## Calculated maximum atomic spin moment and volume per atom of crystals that contain vanadium

The table lists the maximum atomic spin moment and volume per atom of 16 crystals that contain vanadium, calculated with r2SCAN in VASP.

```
crystal	max. spin moment of an atom (μB)	volume per atom (Å³)
K4VBiCl12 (R-3m)	0.85	27.736
HfTiV2S8 (Cmm2)	1.46	19.587
CsVMo2O8 (P-3m1)	1.69	18.780
V3Pd3Pt2Ge2 (P3m1)	2.35	17.385
ZrVF6 (Fm-3m)	2.65	16.897
VNiSb (half-Heusler)	2.02	16.857
ZrVSiC (R3m)	0.77	13.918
V2CoNi2Si4 (P3m1)	0.80	13.333
BaSrHfVO6 (F-43m)	1.00	12.912
Hf2TaVO8 (Cmm2)	1.83	11.775
Hf3VO8 (Cmmm)	1.00	11.753
Ca2TiVO6 (P4/mmm)	0.96	11.168
HfTiV2O8 (P1)	1.06	10.494
V2AlO4 (spinel)	2.25	10.180
HfVO4 (P-4m2)	1.09	10.147
MgVN2 (P6_3/mmc)	0.93	9.100
```

MgVN2 marks the lower end of the volume per atom values with 9.100 Å³, and K4VBiCl12 the upper end with 27.736 Å³. In this table, the maximum atomic spin moment and the volume per atom show no clear relation. Among the 8 crystals that contain oxygen, the mean volume per atom is 12.151 Å³, against 16.852 Å³ for all other entries.